Formation energy, density and mean nearest-neighbour distance of crystals of three elements

Below are the formation energy, density and mean nearest-neighbour distance of 7 crystals of three elements. The values come from r2SCAN calculations done in the unnamed code, not from measurement. Keep in mind that the mean atomic mass comes from the formula alone, not from the calculations.

<table>
<tr><th>crystal</th><th>structure</th><th>formation energy (eV/atom)</th><th>mean atomic mass (u)</th><th>density (g/cm³)</th><th>mean nearest-neighbour distance (Å)</th></tr>
<tr><td>Nb2CrMo3</td><td>R-3m</td><td>0.1247</td><td>88</td><td>8.94</td><td>2.695</td></tr>
<tr><td>Zr2HfN3</td><td>Cm</td><td>−1.8910</td><td>67</td><td>9.36</td><td>2.272</td></tr>
<tr><td>Ta5VC6</td><td>P-3m1</td><td>−0.6992</td><td>86</td><td>13.20</td><td>2.201</td></tr>
<tr><td>HfNb2N3</td><td>C2/m</td><td>−1.3949</td><td>68</td><td>10.16</td><td>2.186</td></tr>
<tr><td>Mg4ZnO5</td><td>Immm</td><td>−2.6857</td><td>24</td><td>4.29</td><td>2.100</td></tr>
<tr><td>WMoO6</td><td>Cmmm</td><td>−2.1113</td><td>47</td><td>5.23</td><td>1.897</td></tr>
<tr><td>ZnCu2O4</td><td>I4_1/a</td><td>−0.8581</td><td>37</td><td>5.97</td><td>1.861</td></tr>
</table>

Nb2CrMo3 has the largest mean nearest-neighbour distance in the table, 2.695 Å, and ZnCu2O4 the smallest, 1.861 Å. As a rule, the mean atomic mass tends to be higher where the mean nearest-neighbour distance is larger. Compare Zr2HfN3 and Ta5VC6: Zr2HfN3 has a larger mean nearest-neighbour distance, 2.272 Å against 2.201 Å, and still its mean atomic mass of 67 u is lower than the 86 u of Ta5VC6.